## Properties of crystals of two elements: Fermi velocity and density of states near the Fermi level

The following entries cover 8 crystals of two elements. Their Fermi velocity and density of states near the Fermi level are calculated values, obtained with LDA (VWN) in FLEUR MaX-R8.1. The calculations start from structures relaxed beforehand with PBEsol. Mean atomic masses are derived from the formulae, not from the calculations.

| crystal | mean Fermi velocity (×10⁵ m/s) | mean atomic mass (u) | DOS within 0.2 eV of the Fermi level (states/eV per atom) |
|---|---|---|---|
| SiGe (I-4m2) | 13.13 | 50 | 0.36 |
| TiNi (CsCl type) | 3.45 | 53 | 1.38 |
| FeCu (P4/mmm) | 3.46 | 60 | 1.03 |
| MoAs (I4_1md) | 3.44 | 85 | 0.71 |
| GaIn (CsCl type) | 14.31 | 92 | 0.41 |
| SnSb (I4mm) | 12.31 | 120 | 0.35 |
| AuBr (Cmcm) | 3.72 | 138 | 0.21 |
| TbTe (rock salt) | 0.45 | 143 | 7.67 |

At one end of the range stands GaIn, with a Fermi velocity of 14.31 ×10⁵ m/s. At the other stands TbTe, with 0.45 ×10⁵ m/s. The Fermi velocity and the density of states near the Fermi level broadly move in opposite directions: where the former is higher, the latter is usually lower. Compared with AuBr, GaIn has the higher Fermi velocity (14.31 ×10⁵ m/s against 3.72 ×10⁵ m/s) and yet the higher density of states near the Fermi level (0.41 states/eV per atom against 0.21 states/eV per atom).